Listed here are the longitudinal speed of sound and elastic constant C12 of 16 crystals that contain antimony. All values were obtained from PBEsol calculations run in GPAW.

```
crystal            structure  longitudinal speed of sound (km/s)  C12 (GPa)
B4SbAs3                P-43m                                 7.1      67.73
CsSbO3      cubic perovskite                                 5.9      69.69
Al3SbAs2                P3m1                                 5.3      40.45
HfFe2MoSb2               R3m                                 5.3     111.17
Al4Sb3As               I-42m                                 4.9      43.74
K2Be2SbAs              P-6m2                                 4.7      28.63
Ga6SbAs5                P31m                                 4.7      44.68
AlInSbP                  R3m                                 4.7      39.28
CaLiSb                P4/nmm                                 4.5      14.35
GeSb               rock salt                                 4.2      18.19
LiBeSb                P4/nmm                                 4.1       8.72
InAlSb2                  R3m                                 4.0      32.22
Ba2SbF                P4/mmm                                 3.6      30.47
K3Cu3Sb2                R-3m                                 3.0      14.13
NaSnSb                P6_3mc                                 2.9      17.15
CsHgSb              P6_3/mmc                                 2.5      30.07
```

In terms of elastic constant C12, HfFe2MoSb2 comes out on top with 111.17 GPa, and LiBeSb at the bottom with 8.72 GPa. Where a crystal has a higher longitudinal speed of sound than another, its elastic constant C12 is in most cases higher as well. An exception is found for LiBeSb and CsHgSb: LiBeSb has the higher longitudinal speed of sound of the two (4.1 km/s against 2.5 km/s), yet its elastic constant C12 is lower (8.72 GPa against 30.07 GPa). Likewise, for CaLiSb and Ba2SbF the longitudinal speed of sound is higher for CaLiSb (4.5 km/s against 3.6 km/s), while the elastic constant C12 of CaLiSb is lower (14.35 GPa against 30.47 GPa).